**Volume per atom and density of elemental crystals**

For 13 elemental crystals I computed the volume per atom and density with LDA. The calculations were carried out in CP2K, and the table summarizes the results.

| crystal | structure | volume per atom (Å³) | density (g/cm³) |
|---|---|---|---|
| Bi | C2/m | 31.76 | 10.9 |
| Sb | P2_1/m | 28.17 | 7.2 |
| Br | Cmce | 27.73 | 4.8 |
| Sn | Fddd | 25.87 | 7.6 |
| Sn | P-1 | 25.63 | 7.7 |
| Ge | P2/m | 17.79 | 6.8 |
| Ga | Cmcm | 17.52 | 6.6 |
| Ga | C2/c | 17.43 | 6.6 |
| Mo | R-3m | 15.27 | 10.4 |
| W | bcc | 14.54 | 21.0 |
| C | P4/mmm | 13.23 | 1.5 |
| Cu | R-3m | 11.15 | 9.5 |
| B | Pmmn | 8.20 | 2.2 |

Knowing the density of a crystal here gives no clear indication of its volume per atom. The density equals the mean atomic mass divided by the volume per atom. With the mass in u and the volume in Å³, multiplying this ratio by 1.6605 gives the density in g/cm³. At 31.76 Å³, the volume per atom of Bi is the largest in the table. The smallest volume per atom, 8.20 Å³, belongs to B.